The table covers 9 films with (100) faces. Their work function and mean nearest-neighbour distance were obtained from calculations with PBEsol in VASP.

```json
[
  {"crystal": "SnSb(100)", "crystal structure": "–", "film": "15 Å, Sn at the surface", "work function (eV)": 4.301, "mean nearest-neighbour distance (Å)": 3.03},
  {"crystal": "InAgBi(100)", "crystal structure": "Imm2", "film": "8.0 Å", "work function (eV)": 4.084, "mean nearest-neighbour distance (Å)": 2.87},
  {"crystal": "Al5Cd2(100)", "crystal structure": "I4/mmm", "film": "4.4 Å", "work function (eV)": 4.302, "mean nearest-neighbour distance (Å)": 2.84},
  {"crystal": "LaPd2Sb2(100)", "crystal structure": "P4/nmm", "film": "6.9 Å", "work function (eV)": 4.112, "mean nearest-neighbour distance (Å)": 2.74},
  {"crystal": "Ag2PdSn(100)", "crystal structure": "Pmmn", "film": "4.7 Å", "work function (eV)": 4.385, "mean nearest-neighbour distance (Å)": 2.70},
  {"crystal": "ThPd2Si2(100)", "crystal structure": "I4/mmm", "film": "4.2 Å", "work function (eV)": 4.308, "mean nearest-neighbour distance (Å)": 2.53},
  {"crystal": "TiSe(100)", "crystal structure": "–", "film": "10 Å, Se at the surface", "work function (eV)": 4.727, "mean nearest-neighbour distance (Å)": 2.49},
  {"crystal": "PdPtSi(100)", "crystal structure": "I-4m2", "film": "6.1 Å", "work function (eV)": 4.967, "mean nearest-neighbour distance (Å)": 2.40},
  {"crystal": "CoNiSi4(100)", "crystal structure": "Pmmn", "film": "3.8 Å", "work function (eV)": 4.707, "mean nearest-neighbour distance (Å)": 2.28}
]
```

Crystals with a larger mean nearest-neighbour distance tend to have a smaller work function. The trend does not hold for SnSb(100) compared with InAgBi(100). With a mean nearest-neighbour distance of 3.03 Å against 2.87 Å, SnSb(100) still has the larger work function, 4.301 eV against 4.084 eV. In the table, InAgBi(100) has the smallest work function, 4.084 eV, and PdPtSi(100) the largest, 4.967 eV.